**Minimum direct gaps for a set of crystals that contain zinc**

For this exercise we computed the minimum direct gaps of 7 crystals that contain zinc with mBJ, using VASP, and collected the results in the following table. The structures entering these calculations come from an earlier relaxation with PBEsol. The mean atomic mass in the table is not a result of the calculations, since it follows directly from the chemical formula.

| crystal | structure | minimum direct gap (eV) | mean atomic mass (u) |
|---|---|---|---|
| Zn2BeHgTe4 | Pm | 1.613 | 106.3 |
| ZnTe | zinc blende | 2.573 | 96.5 |
| ZnSnP2 | I-42d | 1.685 | 61.5 |
| Zn2SeS | P-4m2 | 3.179 | 60.4 |
| ZnSnO3 | R3c | 2.649 | 46.4 |
| Zn3TeO6 | R3 | 2.959 | 42.0 |
| MgZnO2 | Pm | 3.539 | 30.4 |

As a rule, though not without exceptions, the crystals whose mean atomic mass is higher are those whose minimum direct gap is smaller. Not every pair follows the trend. Compare ZnTe and ZnSnP2: the mean atomic mass is 96.5 u for ZnTe and 61.5 u for ZnSnP2, while the minimum direct gap is 2.573 eV and 1.685 eV, so here the minimum direct gap is larger for the crystal whose mean atomic mass is higher. If we split the table into the 3 crystals that contain oxygen and the remaining ones, the mean minimum direct gap is 3.049 eV for the first group and 2.263 eV for the second. The minimum direct gap is largest for MgZnO2, at 3.539 eV, and smallest for Zn2BeHgTe4, at 1.613 eV.